### A comparison of distance to the site's neighbours and change in volume per atom across cadmium-doped crystals

Listed below are 9 cadmium-doped crystals, each with its distance to the site's neighbours and change in volume per atom, all calculated with PET-OMat-S as implemented in UPET 0.3.1.

| crystal | crystal structure | defect | mean distance to neighbours (Å) | change in volume (%) |
|---|---|---|---|---|
| LiAg2 | P-3m1 | Cd-doped, cell of 27 atoms | 2.889 | 1.53 |
| Zn2SeS | R3m | Cd-doped, cell of 28 atoms | 2.587 | 1.77 |
| Cu2ZnSnSe4 | I-4 | Cd-doped, cell of 32 atoms | 2.663 | 2.79 |
| ScGa2InO6 | P-3m1 | Cd-doped, cell of 30 atoms | 2.199 | 3.72 |
| BP | zinc blende | Cd-doped, cell of 54 atoms | 2.321 | 3.47 |
| InSe | rock salt | Cd-doped, cell of 32 atoms | 2.911 | -0.64 |
| Al6Ag | R-3 | Cd-doped, cell of 28 atoms | 2.926 | 1.06 |
| Ti | hcp | Cd-doped, cell of 36 atoms | 2.950 | 0.61 |
| CuAg | R-3m | Cd-doped, cell of 32 atoms | 2.867 | 1.81 |

Within this set, the largest change in volume per atom belongs to Cd-doped ScGa2InO6 (3.72 %), while the smallest change in volume per atom is found for Cd-doped InSe (-0.64 %). A larger change in volume per atom is, for the most part, accompanied by a smaller distance to the site's neighbours. Cd-doped Cu2ZnSnSe4 departs from this tendency. Its change in volume per atom is larger than that of Cd-doped Zn2SeS (2.79 % against 1.77 %), yet its distance to the site's neighbours is larger (2.663 Å against 2.587 Å).